**Calculated longitudinal speed of sound, transverse speed of sound, mean nearest-neighbour distance and bulk modulus of crystals of space group P2/m**

Ran 10 crystals of space group P2/m in UPET with PET-OMAD-S. The table lists the resulting longitudinal speed of sound, transverse speed of sound, mean nearest-neighbour distance and bulk modulus.

| crystal | longitudinal speed of sound (km/s) | transverse speed of sound (km/s) | mean nearest-neighbour distance (Å) | bulk modulus (GPa) |
|---|---|---|---|---|
| ScAl2InN4 | 8.534 | 5.02 | 2.1068 | 219.0 |
| TiNbC2 | 8.364 | 4.85 | 2.1653 | 252.2 |
| Zr2TiN3 | 7.893 | 4.45 | 2.1921 | 245.2 |
| Si5Pb | 5.270 | 2.89 | 2.4019 | 71.1 |
| AlNiCu2 | 5.436 | 2.70 | 2.4717 | 150.3 |
| Cu3PtSn4 | 3.879 | 1.94 | 2.6077 | 95.3 |
| BaLaSi4 | 4.498 | 2.15 | 2.6260 | 67.5 |
| Sc4Sb2AsP | 5.239 | 2.93 | 2.7204 | 81.9 |
| TaWMo2 | 5.038 | 2.48 | 2.7277 | 249.4 |
| Li2YSbSe4 | 3.866 | 2.26 | 2.7991 | 40.8 |

- Largest value of mean nearest-neighbour distance is for Li2YSbSe4 (2.7991 Å). Smallest is for ScAl2InN4 (2.1068 Å).
- Crystals with a larger mean nearest-neighbour distance mostly have a lower longitudinal speed of sound. Not without exceptions.
- Sc4Sb2AsP is an exception with respect to Cu3PtSn4. Its mean nearest-neighbour distance is larger (2.7204 Å against 2.6077 Å), but its longitudinal speed of sound is higher (5.239 km/s against 3.879 km/s).